The following table contains the formation energy, Young's modulus and elastic constant C11 of 15 crystals that contain aluminium. None of the values are measured. They were obtained from calculations with PBEsol in the unnamed plane-wave code.

| crystal | formation energy (eV/atom) | Young's modulus (GPa) | C11 (GPa) |
|---|---|---|---|
| LiAlO2 (R-3m) | -2.794 | 260 | 412 |
| AlInCu2O4 (P-3m1) | -1.535 | 133 | 200 |
| YAlN2 (P-6m2) | -1.140 | 143 | 201 |
| Ti5AlSb2 (I4/mcm) | -0.557 | 176 | 246 |
| ZrHfAl4 (F-43m) | -0.497 | 234 | 263 |
| Al4Ni3Ag (P4/mmm) | -0.496 | 171 | 196 |
| AlRhRuW (P4mm) | -0.471 | 342 | 474 |
| Al5Co (I4/mcm) | -0.271 | 134 | 180 |
| Ta2Al5Ru (P4/mmm) | -0.211 | 203 | 229 |
| AlCuIr (P3m1) | -0.202 | 219 | 332 |
| AlIn3P3N (P3m1) | -0.134 | 90 | 125 |
| Al2InBiAs2 (P3m1) | -0.128 | 50 | 77 |
| AlCu2AgTe4 (I-42m) | -0.122 | 26 | 63 |
| AlGaInSb3 (P3m1) | -0.087 | 65 | 86 |
| Al4Bi3Sb (I4mm) | 0.080 | 40 | 64 |

Among the crystals in the table, Al4Bi3Sb has the highest formation energy, at 0.080 eV/atom, and LiAlO2 the lowest, at -2.794 eV/atom. As a rule, though not without exceptions, the crystals whose formation energy is higher are those whose elastic constant C11 is lower. The comparison of AlRhRuW with AlInCu2O4 runs against this pattern. Although AlRhRuW has a higher formation energy (-0.471 eV/atom versus -1.535 eV/atom), its elastic constant C11 of 474 GPa is higher than that of AlInCu2O4 (200 GPa).